For 6 crystals of space group I4mm that contain selenium, we calculated formation energy, lattice parameter a and band gap with PBE in Quantum ESPRESSO. The results are in the table.

| crystal | formation energy (eV/atom) | a (Å) | band gap (eV) |
|---|---|---|---|
| SrCo2SeC | -0.2645 | 3.61 | 0.00 |
| Hg5Te2SeS2 | 0.0324 | 4.17 | 0.00 |
| SnPb4SeS4 | -0.5247 | 4.26 | 0.39 |
| Pb5Te2SeS2 | -0.4531 | 4.43 | 0.66 |
| Sn2Pb3Te3Se2 | -0.3978 | 4.51 | 0.25 |
| Pb5Te3SeS | -0.4404 | 4.53 | 0.52 |

In lattice parameter a, SrCo2SeC sits at the bottom with 3.61 Å. Pb5Te3SeS sits at the top with 4.53 Å. Where the lattice parameter a is larger, the band gap is usually larger too. Not all crystals follow this. Sn2Pb3Te3Se2 has a larger lattice parameter a than SnPb4SeS4, 4.51 Å against 4.26 Å. Its band gap, 0.25 eV, is still smaller than the 0.39 eV of SnPb4SeS4. Sn2Pb3Te3Se2 and Pb5Te3SeS match closely in lattice parameter a, at 4.51 Å and 4.53 Å. In band gap they differ clearly, at 0.25 eV and 0.52 eV. Band gaps calculated with PBE tend to be smaller than measured ones.